Below are 16 crystals that contain magnesium with their maximum zone-centre phonon frequency without LO shift, minimum optical phonon frequency, density and shear modulus. The values were calculated with MACE-MPA-0+D3(BJ), using MACE 0.3.16.

```
crystal              max. phonon at Γ, no LO shift (cm⁻¹)  min. optical phonon at Γ (cm⁻¹)  density (g/cm³)  shear modulus (GPa)
SrMgFeH6 (F-43m)                                   1870.7                              162            3.597                   28
Cs2MgS2O6 (R-3m)                                    853.6                               86            4.050                   23
Mg2Al3GaO8 (Cm)                                     807.4                              133            3.831                   61
Y2MgZrO6 (P2_1/c)                                   691.3                               94            5.245                   85
MgScGaO4 (Imma)                                     637.8                              113            4.262                   72
MgSn3O4 (Pmm2)                                      590.9                               69            5.203                   15
MgZn6O7 (C2/m)                                      519.2                              122            6.349                   76
MgZn2CdS4 (Pm)                                      346.4                               48            3.817                   23
MgCd2HgS4 (Cm)                                      333.3                               27            4.854                   14
MgZnCl4 (P2/m)                                      315.1                               86            2.928                   12
MgCdCl4 (P2/c)                                      297.3                               42            3.330                   16
Mg2Cd4Te3Se3 (P3m1)                                 292.2                               19            4.963                   12
Mg4HfTiSe8 (P222_1)                                 288.3                               37            4.757                   16
Mg2Hg4Te3Se3 (P3m1)                                 282.3                               16            6.465                   12
MgZnCd2Se4 (Cm)                                     277.4                               30            4.912                   15
MgZnI4 (P2/m)                                       243.5                               43            5.087                   11
```

On the whole, the minimum optical phonon frequency is higher where the maximum zone-centre phonon frequency without LO shift is higher. Compare MgCd2HgS4 with MgZnI4: maximum zone-centre phonon frequency without LO shift 333.3 cm⁻¹ against 243.5 cm⁻¹, minimum optical phonon frequency 27 cm⁻¹ against 43 cm⁻¹. The maximum zone-centre phonon frequency without LO shift of MgCd2HgS4 is higher, and still its minimum optical phonon frequency is lower. Cs2MgS2O6 is another exception. Its maximum zone-centre phonon frequency without LO shift is higher than that of MgZn6O7 (853.6 cm⁻¹ against 519.2 cm⁻¹), yet its minimum optical phonon frequency is lower (86 cm⁻¹ against 122 cm⁻¹).